Here we collect mean nearest-neighbour distance, minimum optical phonon frequency and density of states near the Fermi level of 14 crystals that contain oxygen, each value calculated with HSE06 using the unnamed plane-wave code.

| crystal | structure | mean nearest-neighbour distance (Å) | min. optical phonon at Γ (cm⁻¹) | DOS within 0.2 eV of the Fermi level (states/eV per atom) |
|---|---|---|---|---|
| Mg2Sc6O | Fm-3m | 2.44 | 57.10 | 0.70 |
| Y3InO | Pm-3m | 2.58 | 113.59 | 0.52 |
| Y3AlO | Pm-3m | 2.55 | 155.46 | 0.51 |
| Y3GaO | Pm-3m | 2.54 | 105.22 | 0.49 |
| La3InO | Pm-3m | 2.75 | 86.71 | 0.40 |
| IrO2 | rutile | 1.95 | 190.84 | 0.37 |
| Sc3ZnO | Pm-3m | 2.36 | 146.99 | 0.35 |
| Ti2Pb2O5 | P4/mmm | 2.13 | -209.94 | 0.19 |
| Ba2ZrTaO6 | Fm-3m | 2.21 | 108.47 | 0.17 |
| KSrNb2O6 | P4/mmm | 2.16 | 104.04 | 0.16 |
| PdIrO2 | R-3m | 2.00 | 143.32 | 0.11 |
| MoO2 | P4_2/mnm | 1.98 | 171.87 | 0.07 |
| Cd3HgO4 | Pm-3m | 2.37 | 80.38 | 0.07 |
| CoPtO2 | R-3m | 1.91 | 170.25 | 0.06 |

- The density of states near the Fermi level is highest for Mg2Sc6O (0.70 states/eV per atom) and lowest for CoPtO2 (0.06 states/eV per atom).
- The table shows the density of states near the Fermi level mostly following the mean nearest-neighbour distance: larger mean nearest-neighbour distance, higher density of states near the Fermi level.
- Cd3HgO4 and IrO2 do not fit the tendency. With the larger mean nearest-neighbour distance (2.37 Å against 1.95 Å), Cd3HgO4 still has the lower density of states near the Fermi level (0.07 states/eV per atom against 0.37 states/eV per atom).
- Likewise, the comparison of La3InO with Mg2Sc6O runs against the tendency. La3InO has the larger mean nearest-neighbour distance, 2.75 Å compared with 2.44 Å, but its density of states near the Fermi level of 0.40 states/eV per atom is lower than the 0.70 states/eV per atom we compute for Mg2Sc6O.
- Among these crystals, 3 contain yttrium. Their density of states near the Fermi level averages 0.51 states/eV per atom, while the rest average 0.24 states/eV per atom.

The table lists imaginary frequencies as negative numbers. Where one appears, the structure is not stable in this form.